Calculated values of work function and density of states near the Fermi level across films with (10-10) faces that contain carbon

For 12 films with (10-10) faces that contain carbon, the work function and density of states near the Fermi level were calculated with PBEsol using VASP, and the results are collected in the table below.

```
crystal	crystal structure	film	work function (eV)	DOS within 0.2 eV of the Fermi level (states/eV per atom)
HfTa2C3(10-10)	P-3m1	8.3 Å	4.5	0.36
Ta2NbC3(10-10)	P-3m1	5.4 Å	4.3	0.36
SiC(10-10)	NiAs type	7.4 Å	6.1	0.41
Ta3Mo9C4N8(10-10)	–	7 Å, C at the surface	4.8	0.52
V3WC2(10-10)	–	10 Å, W at the surface	4.1	0.58
VMoC2(10-10)	R-3m	5.2 Å	4.4	0.61
Ti2CN(10-10)	R-3m	5.2 Å	4.0	0.64
Nb2C(10-10)	CdI2 type	10.8 Å	3.3	0.70
ScNbC2(10-10)	R-3m	5.5 Å	3.9	0.72
NbV3C2(10-10)	–	10 Å, Nb at the surface	3.4	0.74
Ta2C(10-10)	–	8 Å, Ta at the surface	3.8	0.82
V2C(10-10)	–	10 Å, V at the surface	3.3	0.86
```

The density of states near the Fermi level and the work function broadly move in opposite directions: crystals with a higher density of states near the Fermi level mostly show a smaller work function. The tendency does not hold for Ta3Mo9C4N8(10-10) and Ta2NbC3(10-10). The density of states near the Fermi level is 0.52 states/eV per atom for Ta3Mo9C4N8(10-10) and 0.36 states/eV per atom for Ta2NbC3(10-10), while the work function is 4.8 eV and 4.3 eV respectively, so the work function of Ta3Mo9C4N8(10-10) is larger.